## Crystals of space group P2_1 that contain oxygen: band gaps

The following table gives the band gaps of 8 crystals of space group P2_1 that contain oxygen, as calculated with HSE06 in VASP 6.6.1. Before these calculations, the structures were relaxed with PBEsol. The mean atomic mass given in the table was not a result of the calculations but followed directly from the chemical formula.

\begin{tabular}{lrr}
\hline
crystal & mean atomic mass (u) & band gap (eV) \\
\hline
SiAsPO7 & 24.60 & 5.2 \\
SiGeN2O & 28.95 & 5.4 \\
TiNbNO3 & 33.80 & 3.4 \\
SnSiO4 & 35.13 & 5.0 \\
ScTaO4 & 48.32 & 4.6 \\
WTeO6 & 50.93 & 1.7 \\
SiGeAs2O & 53.31 & 1.3 \\
LuNbO4 & 55.31 & 4.2 \\
\hline
\end{tabular}

Crystals with a higher mean atomic mass generally had a smaller band gap. A comparison of ScTaO4 and TiNbNO3 gave a contrary result: ScTaO4 had a higher mean atomic mass (48.32 u, against 33.80 u for TiNbNO3), but its band gap was larger (4.6 eV, against 3.4 eV). The band gap was largest for SiGeN2O, at 5.4 eV, and smallest for SiGeAs2O, at 1.3 eV.